The table below lists surface energy and band gap for 12 films with (10-10) faces that contain tellurium. These are calculated values, obtained with PBEsol using VASP 6.6.1.

<table>
<tr><th>crystal</th><th>crystal structure</th><th>film</th><th>surface energy (J/m²)</th><th>band gap (eV)</th></tr>
<tr><td>HgTe(10-10)</td><td>wurtzite</td><td>12.0 Å</td><td>0.1</td><td>0.4</td></tr>
<tr><td>CdTe(10-10)</td><td>wurtzite</td><td>7.9 Å</td><td>0.2</td><td>1.4</td></tr>
<tr><td>MgZnCdTe3(10-10)</td><td>P6_3mc</td><td>11.6 Å</td><td>0.3</td><td>1.6</td></tr>
<tr><td>LiSbTe2(10-10)</td><td>P-3m1</td><td>14.8 Å</td><td>0.3</td><td>0.8</td></tr>
<tr><td>MgTe(10-10)</td><td>P6_3mc</td><td>7.9 Å</td><td>0.4</td><td>2.1</td></tr>
<tr><td>ZnCoTe2(10-10)</td><td>P-3m1</td><td>10.9 Å</td><td>0.4</td><td>0.0</td></tr>
<tr><td>Sn3Te2Se(10-10)</td><td>P-3m1</td><td>7.6 Å</td><td>0.4</td><td>0.4</td></tr>
<tr><td>Pb3Te2Se(10-10)</td><td>P-3m1</td><td>7.8 Å</td><td>0.4</td><td>0.5</td></tr>
<tr><td>PtTe(10-10)</td><td>NiAs type</td><td>7.3 Å</td><td>0.5</td><td>0.0</td></tr>
<tr><td>ZnTe(10-10)</td><td>P6_3mc</td><td>5.0 Å</td><td>0.6</td><td>0.2</td></tr>
<tr><td>ScTe(10-10)</td><td>NiAs type</td><td>7.0 Å</td><td>0.7</td><td>0.0</td></tr>
<tr><td>RhTe2(10-10)</td><td>CdI2 type</td><td>16.9 Å</td><td>0.8</td><td>0.0</td></tr>
</table>

Crystals with a larger band gap tend to have a lower surface energy, though this is a tendency rather than a strict rule. MgTe(10-10) goes against this. Its band gap is larger than that of HgTe(10-10) (2.1 eV against 0.4 eV), yet its surface energy is higher (0.4 J/m² against 0.1 J/m²).